Computed distance to the site's neighbours, change in volume per atom and maximum gap near the Fermi level across point defects in crystals that contain silver

I run r2SCAN calculations in VASP 6.6.1 for 9 point defects in crystals that contain silver, and the table shows the resulting distance to the site's neighbours, change in volume per atom and maximum gap near the Fermi level.

| crystal | crystal structure | defect | mean distance to neighbours (Å) | change in volume (%) | max. gap near the Fermi level (eV) |
|---|---|---|---|---|---|
| Na2Ag2TeSe | P4mm | Br-doped, cell of 24 atoms | 3.3410 | 5.952 | 0.79 |
| AlAgTe2 | I-42d | 25% Sn | 2.9221 | 4.355 | 0.39 |
| Ag3AsS4 | Pmn2_1 | Bi-doped, cell of 32 atoms | 2.4981 | 2.762 | 0.90 |
| AgInTe2 | I-42d | I-doped, cell of 32 atoms | 3.0638 | 1.698 | 0.47 |
| ZnCuAgSiTe4 | I-4 | Ga-doped, cell of 32 atoms | 2.6323 | 0.300 | 0.41 |
| Ba2AgSb | Heusler | Zn-doped, cell of 32 atoms | 3.6508 | 0.171 | 0.45 |
| InAgS2 | I-42d | 12.5% Zn | 2.3876 | -0.259 | 0.73 |
| InAgSe2 | I-42d | Ga-doped, cell of 40 atoms | 2.4331 | -1.223 | 0.41 |
| BeAg2SnS4 | I-4 | V-doped, cell of 32 atoms | 2.2389 | -2.045 | 0.49 |

V-doped BeAg2SnS4 has the smallest change in volume per atom, -2.045 %, and Br-doped Na2Ag2TeSe the largest, 5.952 %. I see a tendency for the change in volume per atom to be larger in crystals whose distance to the site's neighbours is larger. Compare Zn-doped Ba2AgSb with AlAgTe2 with 25% Sn. The distance to the site's neighbours is 3.6508 Å for Zn-doped Ba2AgSb and 2.9221 Å for AlAgTe2 with 25% Sn. The change in volume per atom is 0.171 % and 4.355 %. So Zn-doped Ba2AgSb has the larger distance to the site's neighbours and yet the smaller change in volume per atom. The mean change in volume per atom is 3.076 % among the crystals that contain tellurium (there are 4) and -0.119 % among the others.